Results for crystals that contain thallium: minimum direct gap, mean nearest-neighbour distance and density

Here we collect 9 crystals that contain thallium and their minimum direct gap, mean nearest-neighbour distance and density. Every value was calculated with PBE, using Quantum ESPRESSO 7.5.

| crystal | structure | minimum direct gap (eV) | mean nearest-neighbour distance (Å) | density (g/cm³) |
|---|---|---|---|---|
| Tl2CdGeTe4 | I-42m | 0.46 | 2.912 | 6.850 |
| Tl3AsS3 | R3m | 1.32 | 2.620 | 6.381 |
| TlAgI2 | P4/mmm | 1.46 | 3.457 | 7.071 |
| TlAg2AsO4 | I-42m | 1.71 | 2.053 | 6.951 |
| Tl2BrCl | P4mm | 2.05 | 3.423 | 6.960 |
| Tl3BrF2 | P-6m2 | 2.07 | 2.949 | 7.480 |
| TlI | CsCl type | 2.09 | 3.703 | 7.038 |
| RbTlBi2O4 | C2 | 2.09 | 2.291 | 6.942 |
| AlTlF4 | I4/mcm | 4.26 | 2.015 | 5.800 |

The largest mean nearest-neighbour distance in the table belongs to TlI (3.703 Å), the smallest mean nearest-neighbour distance to AlTlF4 (2.015 Å). There is a rough trend that the density is higher where the mean nearest-neighbour distance is larger. The trend breaks for Tl2CdGeTe4 and TlAg2AsO4. Tl2CdGeTe4 has a mean nearest-neighbour distance of 2.912 Å and TlAg2AsO4 one of 2.053 Å, yet the density is 6.850 g/cm³ for Tl2CdGeTe4 and 6.951 g/cm³ for TlAg2AsO4, so lower for Tl2CdGeTe4. Likewise, TlI has the larger mean nearest-neighbour distance when set against Tl3BrF2 (3.703 Å and 2.949 Å), yet its density is lower, with 7.038 g/cm³ for TlI and 7.480 g/cm³ for Tl3BrF2.